### Computed density, mean nearest-neighbour distance and maximum zone-centre phonon frequency without LO shift for crystals that contain oxygen

We used SevenNet with SevenNet-l3i5 to calculate the density, mean nearest-neighbour distance and maximum zone-centre phonon frequency without LO shift of 13 crystals that contain oxygen. The table shows the values. Unlike the other columns, the mean atomic mass comes from the formula, not from the calculations.

| crystal | structure | density (g/cm³) | mean atomic mass (u) | mean nearest-neighbour distance (Å) | max. phonon at Γ, no LO shift (cm⁻¹) |
|---|---|---|---|---|---|
| Sr4Sb2O | I4/mmm | 4.7 | 87.14 | 2.86 | 288.5 |
| ZrSn2Pb3O9 | Pmm2 | 8.3 | 72.95 | 2.16 | 668.9 |
| LiLa2TaO6 | P2_1/c | 7.0 | 56.17 | 2.10 | 704.9 |
| InCuO2 | R-3m | 6.2 | 52.59 | 1.94 | 618.1 |
| ZnCdO2 | P-4m2 | 6.0 | 52.45 | 2.07 | 480.4 |
| NiWO4 | P2/c | 7.5 | 51.09 | 1.92 | 846.1 |
| Al2CuAuO4 | P-6m2 | 7.2 | 47.31 | 1.94 | 706.0 |
| HfSiGeO6 | P2 | 3.8 | 41.69 | 1.70 | 1054.8 |
| LaNb2AlO8 | C2 | 5.5 | 39.97 | 1.94 | 749.2 |
| ScAlIn2O6 | R-3 | 5.7 | 39.76 | 2.00 | 645.2 |
| Na7InO4 | Cmmm | 2.7 | 28.31 | 2.31 | 329.4 |
| GeCO4 | Cc | 3.6 | 24.77 | 1.46 | 1122.7 |
| MgO | wurtzite | 2.7 | 20.15 | 1.99 | 510.0 |

Of all entries, GeCO4 has the highest maximum zone-centre phonon frequency without LO shift (1122.7 cm⁻¹). Sr4Sb2O has the lowest (288.5 cm⁻¹). The maximum zone-centre phonon frequency without LO shift tends to fall as the mean nearest-neighbour distance rises. ZrSn2Pb3O9 and MgO go against this tendency. The mean nearest-neighbour distance of ZrSn2Pb3O9 is larger (2.16 Å against 1.99 Å), yet its maximum zone-centre phonon frequency without LO shift is higher (668.9 cm⁻¹ against 510.0 cm⁻¹).